# A table of ionisation energy and surface energy for films with (010) faces

For 12 films with (010) faces, the ionisation energy and surface energy were calculated with LDA in the unnamed plane-wave code, and the table gathers the results.

\begin{tabular}{lrrrr}
\hline
crystal & crystal structure & film & ionisation energy (eV) & surface energy (J/m²) \\
\hline
ZnHg2Te3(010) & Imm2 & 13.3 Å & 5.0 & 0.27 \\
ZnCd2Te2Se(010) & Imm2 & 4.3 Å & 5.3 & 0.35 \\
Mg2CdHg2Te3S2(010) & Cm & 8.7 Å & 5.8 & 0.35 \\
Cd2HgSeS2(010) & Cm & 6.2 Å & 5.8 & 0.46 \\
Cu2SnS3(010) & Cc & 16.9 Å & 5.0 & 0.63 \\
Ga2In3As2P3(010) & Imm2 & 8.1 Å & 5.2 & 0.76 \\
La2YScO6(010) & Cm & 7.5 Å & 4.6 & 1.05 \\
ZrTi3O8(010) & Cmmm & 9.8 Å & 7.3 & 1.08 \\
YSc2In2N5(010) & Imm2 & 4.6 Å & 4.2 & 1.10 \\
LuTaO4(010) & Pc & 10.1 Å & 7.6 & 1.11 \\
La3LuO6(010) & Cm & 7.7 Å & 4.4 & 1.16 \\
SnSiO4(010) & Cmmm & 15.9 Å & 7.4 & 1.51 \\
\hline
\end{tabular}

As far as this table goes, ionisation energy and surface energy appear unrelated. No other crystal in the table reaches the ionisation energy of LuTaO4(010), 7.6 eV, and none falls below that of YSc2In2N5(010), 4.2 eV.